# Results for point defects in crystals that contain chromium: gap between filled and empty levels and maximum atomic spin moment

We calculated the gap between filled and empty levels and maximum atomic spin moment of 6 point defects in crystals that contain chromium with LDA, using CP2K, and collect the results here. The crystal structures were relaxed beforehand with rev-vdW-DF2.

| crystal | crystal structure | defect | gap between filled and empty levels (eV) | max. spin moment of an atom (μB) |
|---|---|---|---|---|
| CrMoSe2S2 | P3m1 | Cr vacancy, cell of 23 atoms | 0.00 | 0.9 |
| CrCl3 | P3_212 | Cl vacancy (site 2 of 3), cell of 23 atoms | 0.29 | 3.5 |
| CrSiTe3 | R-3 | C interstitial, cell of 31 atoms | 0.23 | 3.5 |
| CrBrO | Pmmn | O vacancy, cell of 23 atoms | 0.25 | 3.1 |
| CrGaS2Br2 | Pmm2 | 16.7% Hg | 0.00 | 3.1 |
| CrInCl2O2 | Pmm2 | Zn-doped, cell of 24 atoms | 0.00 | 2.8 |

Crystals with a larger gap between filled and empty levels mostly have a larger maximum atomic spin moment as well, though the trend is not strict. One exception is the O vacancy in CrBrO, with a gap between filled and empty levels of 0.25 eV and a maximum atomic spin moment of 3.1 μB, compared with the C interstitial in CrSiTe3, with a gap between filled and empty levels of 0.23 eV and a maximum atomic spin moment of 3.5 μB. Its gap between filled and empty levels is larger, but its maximum atomic spin moment is smaller.